**Calculated electron affinity, band gap and ionisation energy of films with (010) faces**

Listed below are the electron affinity, band gap and ionisation energy of 14 films with (010) faces. All values were obtained from HSE06 calculations in VASP 6.6.1. Atomic positions and cell parameters were taken from earlier relaxations with PBEsol.

| crystal | crystal structure | film | electron affinity (eV) | band gap (eV) | ionisation energy (eV) |
|---|---|---|---|---|---|
| Hg2TeSe(010) | Pmc2_1 | 7.7 Å | 4.25 | 1.07 | 5.33 |
| Al5InP6(010) | Cm | 11.7 Å | 4.23 | 1.91 | 6.14 |
| Al3GaSb3P(010) | Cm | 10.6 Å | 4.21 | 1.10 | 5.31 |
| GeSnTe2(010) | Cm | 6.4 Å | 4.10 | 0.59 | 4.68 |
| Si2P2S(010) | Cmc2_1 | 12.5 Å | 4.08 | 1.94 | 6.02 |
| Ga3SbAsP(010) | Imm2 | 8.1 Å | 3.75 | 1.30 | 5.04 |
| SiGe3(010) | Imm2 | 6.5 Å, H-capped | 3.35 | 1.58 | 4.93 |
| Bi2Sb2Te3S3(010) | Cm | 4.1 Å | 3.33 | 2.14 | 5.46 |
| CrF2(010) | P2_1/c | 9.3 Å | 3.22 | 1.58 | 4.80 |
| Si2Ge3Sn(010) | Cm | 8.1 Å, H-capped | 3.13 | 1.83 | 4.96 |
| HfTiO4(010) | P2_1/m | 7.7 Å | 2.97 | 5.54 | 8.51 |
| Si4GeSn(010) | Cm | 4.0 Å, H-capped | 2.65 | 2.82 | 5.48 |
| ZrTiO4(010) | P2/c | 11.0 Å | 2.42 | 4.38 | 6.80 |
| CaH2(010) | Pnma | 3.5 Å | 1.26 | 4.52 | 5.78 |

The highest ionisation energy in the table is found for HfTiO4(010), with 8.51 eV. The lowest ionisation energy is that of GeSnTe2(010), with 4.68 eV. With some exceptions, the crystals with a larger band gap are also those with a higher ionisation energy. An exception is SiGe3(010): its band gap is larger than that of Hg2TeSe(010) (1.58 eV against 1.07 eV), yet its ionisation energy is lower (4.93 eV against 5.33 eV). For the 4 crystals that contain germanium, the mean ionisation energy is 5.01 eV. For the remaining crystals it is 5.92 eV.